# Crystals that contain gallium and their Young's modulus and volume per atom

Below you'll find the Young's modulus and volume per atom of 14 crystals that contain gallium. Everything was calculated in UPET 0.3.1 at the PET-OMAD-S+D3(BJ) level. The mean atomic mass follows directly from the chemical formula, so no calculation was needed for it.

```
crystal	structure	mean atomic mass (u)	Young's modulus (GPa)	volume per atom (Å³)
GaIn4Sb2As3	Cm	100	62	28.4
AlGa2Sb3	I-4m2	89	70	27.7
AlGa3BiAs3	Amm2	84	75	24.0
Al2Ga2Te2SeS	P3m1	70	49	25.1
Ga6As5P	P3m1	69	100	21.5
Al3GaSbAs2P	Pm	57	89	22.9
AlGa2As2N	I-4m2	55	111	17.9
LiGaSeS	P2/c	47	78	16.7
Y2Sc3GaN6	C2/m	39	296	11.7
Zn6AlGa2BN8	P1	38	82	12.9
Al2Ga4PN5	C2	36	215	12.2
ScAl4GaIn2N8	Cm	35	196	12.0
YAl2GaN4	P-42m	34	123	12.2
YAl4GaN6	Cm	29	179	11.5
```

Of all the crystals listed, Y2Sc3GaN6 comes out with the highest Young's modulus, 296 GPa, while Al2Ga2Te2SeS has the lowest, 49 GPa. Volume per atom and Young's modulus mostly pull in opposite directions in this table.

It doesn't hold for Ga6As5P compared with LiGaSeS. Its volume per atom is larger (21.5 Å³ against 16.7 Å³), yet its Young's modulus, at 100 GPa, is higher than that of LiGaSeS, at 78 GPa. Likewise, for AlGa2As2N and Zn6AlGa2BN8 the volume per atom is larger for AlGa2As2N (17.9 Å³ vs. 12.9 Å³), while the Young's modulus of AlGa2As2N is higher, 111 GPa against 82 GPa. Averaged over the 7 crystals that contain nitrogen, Young's modulus comes to 172 GPa. For all the others it's 75 GPa.